I calculated the defect formation energy and maximum shift of a host atom of 11 point defects in crystals that contain magnesium with SevenNet-0 in SevenNet, and the table below lists the results.

| crystal | crystal structure | defect | defect formation energy (eV) | max. shift of a host atom (Å) |
|---|---|---|---|---|
| Mg3ZnO4 | R-3m | Mg-on-Zn antisite, cell of 32 atoms | -2.8 | 0.03 |
| Mg2Zn3S5 | R3m | Mg-on-Zn antisite (site 3 of 3), cell of 30 atoms | -1.2 | 0.06 |
| RbMg4ScAs4 | P2/m | Sc interstitial, cell of 31 atoms | -1.1 | 0.52 |
| Mg2ZnCdTe4 | Cm | Cd-on-Zn antisite, cell of 32 atoms | 0.0 | 0.16 |
| MgPb3Te2Se2 | R-3m | Pb vacancy (next to 6 Te), cell of 31 atoms | 0.9 | 0.19 |
| MgCdI4 | – | I vacancy (next to 2 Cd and 1 Mg), sheet, cell of 35 atoms | 1.2 | 0.39 |
| MgF2 | rutile | Mg vacancy, +1.5% biaxial strain in the (001) plane, cell of 23 atoms | 1.7 | 0.20 |
| Mg2Ga3InO8 | R-3m | O interstitial, cell of 29 atoms | 1.9 | 0.83 |
| Mg2ZnO3 | P-3m1 | H interstitial, cell of 49 atoms | 2.7 | 0.37 |
| MgZnO2 | Cm | O vacancy (next to 1 Mg and 3 Zn), −2% biaxial strain in the (10-10) plane, cell of 31 atoms | 4.8 | 0.62 |
| MgO | rock salt | O interstitial, cell of 55 atoms | 8.0 | 0.70 |

Crystals with a larger maximum shift of a host atom mostly have a higher defect formation energy as well, though not without exceptions. An exception I find is the Sc interstitial in RbMg4ScAs4, whose maximum shift of a host atom (0.52 Å) is larger than that of the Mg vacancy in MgF2 (0.20 Å) while its defect formation energy (-1.1 eV) is lower than that of the Mg vacancy in MgF2 (1.7 eV). A further exception appears when I compare the O interstitial in Mg2Ga3InO8 with the O vacancy in MgZnO2. The O interstitial in Mg2Ga3InO8 has the larger maximum shift of a host atom of the two, 0.83 Å against 0.62 Å, yet the defect formation energy of the O interstitial in Mg2Ga3InO8 is lower, with 1.9 eV against 4.8 eV for the O vacancy in MgZnO2. All defects here are neutral. Their energies refer to exchanging atoms with the pure elements.